### Density, maximum atomic spin moment and volume per atom of crystals that contain cobalt

The table below gives the density, maximum atomic spin moment and volume per atom of 11 crystals that contain cobalt. All values were obtained from PBE calculations carried out in Quantum ESPRESSO.

| crystal | structure | density (g/cm³) | max. spin moment of an atom (μB) | volume per atom (Å³) |
|---|---|---|---|---|
| CoAg3 | Cu3Au type | 9.64 | 1.8 | 16.473 |
| K2CoF4 | I4/mmm | 3.16 | 2.5 | 16.009 |
| Hf2CoPt3Si4 | P-4m2 | 11.99 | 0.6 | 15.416 |
| ZnCo | P6/mmm | 7.12 | 1.4 | 14.504 |
| CoRu2Mo | P-6m2 | 10.84 | 1.6 | 13.668 |
| CoCu2Ag | Cmmm | 9.24 | 1.7 | 13.206 |
| Al3CoN | R3m | 3.91 | 0.6 | 13.062 |
| Co2NiCu | Pmm2 | 8.94 | 1.8 | 11.155 |
| Fe2Co2N | P4/mmm | 7.66 | 2.2 | 10.564 |
| AlCo4SiO8 | F-43m | 5.01 | 2.6 | 9.912 |
| Co2CuO4 | spinel | 6.09 | 0.3 | 9.551 |

AlCo4SiO8 shows the largest maximum atomic spin moment (2.6 μB) and Co2CuO4 the smallest (0.3 μB). The density gives no useful indication of the maximum atomic spin moment for the crystals listed here.